### Crystals that contain silicon: calculated mean nearest-neighbour distance and formation energy

For 9 crystals that contain silicon, the mean nearest-neighbour distance and formation energy listed in the table are results of calculations carried out with GPAW 26.7.0 at the PBEsol level.

```
crystal      structure  mean nearest-neighbour distance (Å)  formation energy (eV/atom)
Zr4Si3Ge5           Cm                                 2.63                     -0.7152
HfVSiGe           Pmm2                                 2.62                     -0.3325
HfTaNb2Si8        Imm2                                 2.52                     -0.4922
NbFeCoSi         F-43m                                 2.52                     -0.4526
TiMnSi2         Pmn2_1                                 2.40                     -0.5748
CoNi3Si2Ge2         Pm                                 2.29                     -0.4800
Si12GeC3         I-4m2                                 2.08                      0.2569
Si3Ge2C         Cmc2_1                                 2.07                      0.0858
Si4Sn5C7          P3m1                                 2.03                      0.8419
```

- The data suggest that the formation energy is generally lower in crystals whose mean nearest-neighbour distance is larger.
- A counterexample is provided by HfVSiGe, whose mean nearest-neighbour distance is larger than that of TiMnSi2 (2.62 Å against 2.40 Å) while its formation energy is higher (-0.3325 eV/atom against -0.5748 eV/atom).
- The largest mean nearest-neighbour distance in the set belongs to Zr4Si3Ge5 (2.63 Å), and the smallest to Si4Sn5C7 (2.03 Å).